**A look at mean nearest-neighbour distance and density of states near the Fermi level across crystals that contain nitrogen**

This table lists mean nearest-neighbour distance and density of states near the Fermi level for 11 crystals that contain nitrogen, all calculated with HSE06 in the unnamed code.

```
crystal   structure  mean nearest-neighbour distance (Å)  DOS within 0.2 eV of the Fermi level (states/eV per atom)
Mo3N         P6_322                                 2.06                                                      0.533
HfTiN2         R-3m                                 2.17                                                      0.324
Ta3MoN4       P-6m2                                 2.20                                                      0.307
Cr2N          P-31m                                 1.89                                                      0.551
W3MoN4        P-6m2                                 2.17                                                      0.384
HfTiCN         P4mm                                 2.18                                                      0.180
Hf2CN          Pnnm                                 2.28                                                      0.193
MoN        P6_3/mmc                                 2.14                                                      0.275
Nb4WC2N3      P-6m2                                 2.21                                                      0.297
TiVCN          P4mm                                 2.04                                                      0.325
Ti5C2N3       P-6m2                                 2.15                                                      0.381
```

Of all the crystals listed, Cr2N comes out with the highest density of states near the Fermi level, 0.551 states/eV per atom, while HfTiCN has the lowest, 0.180 states/eV per atom. Mean nearest-neighbour distance and density of states near the Fermi level mostly pull in opposite directions in this table. It doesn't hold for HfTiN2 compared with MoN. Its mean nearest-neighbour distance is larger (2.17 Å against 2.14 Å), yet its density of states near the Fermi level, at 0.324 states/eV per atom, is higher than that of MoN, at 0.275 states/eV per atom. W3MoN4 and HfTiCN show that matching mean nearest-neighbour distance doesn't mean matching density of states near the Fermi level: 2.17 Å and 2.18 Å for mean nearest-neighbour distance, but 0.384 states/eV per atom and 0.180 states/eV per atom for density of states near the Fermi level.